# Mean nearest-neighbour distance and Young's modulus for crystals of space group Pm-3m

VASP was used with LDA to calculate the mean nearest-neighbour distance and Young's modulus of the 9 crystals of space group Pm-3m tabulated below. Mean atomic mass depends only on the formula, so it is listed as given rather than computed.

```
crystal	mean nearest-neighbour distance (Å)	Young's modulus (GPa)	mean atomic mass (u)
Al3InN4	2.11	428.7	31.5
LaY3Se4	2.87	92.8	90.2
MgZn3Se4	2.64	104.9	67.0
Pb4TeSe3	3.07	78.5	149.2
Y3InN4	2.39	295.6	54.7
ScIn3N4	2.29	288.0	55.7
ScHg3C	2.48	40.8	131.7
YAl3N4	2.16	415.3	28.2
Hf4CN3	2.25	477.2	96.0
```

On the whole, Young's modulus and mean nearest-neighbour distance move in opposite directions: where the Young's modulus is higher, the mean nearest-neighbour distance tends to be smaller. LaY3Se4 and ScHg3C go against this tendency. The Young's modulus of LaY3Se4 is higher (92.8 GPa compared with 40.8 GPa), but its mean nearest-neighbour distance, at 2.87 Å, is larger than the 2.48 Å of ScHg3C.

The highest Young's modulus in the table belongs to Hf4CN3 (477.2 GPa), and the lowest to ScHg3C (40.8 GPa). Splitting the table, the 5 crystals that contain nitrogen average 381.0 GPa in Young's modulus, and the remainder 79.2 GPa.